# The work function and density of states near the Fermi level of films that contain tin

In the following table, 6 films that contain tin are compared by their work function and density of states near the Fermi level, each value calculated with rev-vdW-DF2 in CP2K. Prior to the calculations reported here, each structure was relaxed with PBE.

| crystal | crystal structure | film | work function (eV) | DOS within 0.2 eV of the Fermi level (states/eV per atom) |
|---|---|---|---|---|
| CuAuSn2(10-10) | P-3m1 | 14.9 Å | 4.4 | 0.41 |
| SnGeSiC(11-20) | P3m1 | 5.6 Å | 4.8 | 0.37 |
| AuSn4(001) | Ccce | 6.7 Å | 4.1 | 0.55 |
| AuPdSn8(010) | – | 12 Å, Sn at the surface | 4.2 | 0.46 |
| Si3SnC2(11-20) | P3m1 | 7.0 Å | 4.5 | 0.18 |
| Si2Ge2SnC(100) | Imm2 | 5.8 Å | 5.0 | 0.30 |

At one end of the range lies Si2Ge2SnC(100), with a work function of 5.0 eV. At the other lies AuSn4(001), with 4.1 eV. Where the density of states near the Fermi level is higher, the work function is mostly smaller.

For SnGeSiC(11-20) and Si3SnC2(11-20) the tendency does not hold. With 0.37 states/eV per atom, the density of states near the Fermi level of SnGeSiC(11-20) is higher than the 0.18 states/eV per atom of Si3SnC2(11-20), yet its work function, 4.8 eV, is larger than 4.5 eV. A mean work function of 4.8 eV is found for the 3 crystals that contain carbon, compared with 4.2 eV for the others.